Transverse speed of sound, Poisson's ratio and Young's modulus for a set of crystals that contain zinc

Values: transverse speed of sound, Poisson's ratio and Young's modulus of 12 crystals that contain zinc, obtained from SevenNet-l3i5 calculations run in SevenNet 0.13.0.

<table>
<tr><th>crystal</th><th>structure</th><th>transverse speed of sound (km/s)</th><th>Poisson's ratio</th><th>Young's modulus (GPa)</th></tr>
<tr><td>ZnGaCu2</td><td>P4/mmm</td><td>1.323</td><td>0.44</td><td>40.9</td></tr>
<tr><td>Zn5Hg2TeS6</td><td>R3m</td><td>1.848</td><td>0.36</td><td>49.2</td></tr>
<tr><td>Mg2Zn4CdSnO8</td><td>P1</td><td>1.993</td><td>0.41</td><td>56.9</td></tr>
<tr><td>Ca3ZnF8</td><td>Cmmm</td><td>2.933</td><td>0.34</td><td>70.4</td></tr>
<tr><td>ZrZnP</td><td>P-62m</td><td>2.014</td><td>0.41</td><td>71.7</td></tr>
<tr><td>Zn3PbS4</td><td>Pm-3m</td><td>2.343</td><td>0.32</td><td>81.5</td></tr>
<tr><td>MgZn4HgO6</td><td>Cm</td><td>2.226</td><td>0.38</td><td>82.9</td></tr>
<tr><td>MgZn5O6</td><td>Cm</td><td>2.839</td><td>0.36</td><td>109.3</td></tr>
<tr><td>ZnCuO2</td><td>I4_1/amd</td><td>2.412</td><td>0.39</td><td>110.1</td></tr>
<tr><td>HfZn4SnO8</td><td>P2/m</td><td>2.914</td><td>0.33</td><td>152.0</td></tr>
<tr><td>Zr3HfZn4O12</td><td>R3</td><td>3.150</td><td>0.31</td><td>161.8</td></tr>
<tr><td>MgZn4O5</td><td>R-3m</td><td>3.239</td><td>0.33</td><td>168.4</td></tr>
</table>

Broadly, Young's modulus and transverse speed of sound rise together, so a higher Young's modulus usually means a higher transverse speed of sound. Compare MgZn4HgO6 and Ca3ZnF8: the Young's modulus is 82.9 GPa against 70.4 GPa, so higher for MgZn4HgO6, but the transverse speed of sound of MgZn4HgO6, 2.226 km/s, is lower than the 2.933 km/s of Ca3ZnF8.

Similar in Young's modulus, at 70.4 GPa and 71.7 GPa, Ca3ZnF8 and ZrZnP differ clearly in transverse speed of sound, at 2.933 km/s and 2.014 km/s. The 7 crystals that contain oxygen average 120.2 GPa in Young's modulus, the others 62.7 GPa. The Young's modulus is highest for MgZn4O5, at 168.4 GPa, and lowest for ZnGaCu2, at 40.9 GPa.